For 6 crystals that contain caesium I calculated minimum direct gaps with PBE+D3. The runs were done in Quantum ESPRESSO, and the results are in the table. Before these calculations, all crystal structures were relaxed with PBE. Mean atomic mass is fixed by composition and is listed for reference, not as a result.

```
crystal        structure  minimum direct gap (eV)  mean atomic mass (u)
CsRbF2              R-3m                     5.56                  64.1
Cs3BrCl2           P-6m2                     4.36                  91.6
Cs3Rb2KBr3Cl3       Cmm2                     4.31                  79.6
CsBiF6               R-3                     2.92                  57.0
CsSbH2O4            P2_1                     2.90                  40.1
CsLiS2              P3m1                     1.25                  51.0
```

The minimum direct gap of CsRbF2 is the largest in the set (5.56 eV), and that of CsLiS2 is the smallest (1.25 eV). As a rule, minimum direct gap and mean atomic mass go up together here: a larger minimum direct gap mostly comes with a higher mean atomic mass. The tendency breaks for CsRbF2 and Cs3BrCl2. Although the minimum direct gap of CsRbF2 (5.56 eV) is larger than that of Cs3BrCl2 (4.36 eV), the mean atomic mass of CsRbF2 (64.1 u) is lower than that of Cs3BrCl2 (91.6 u).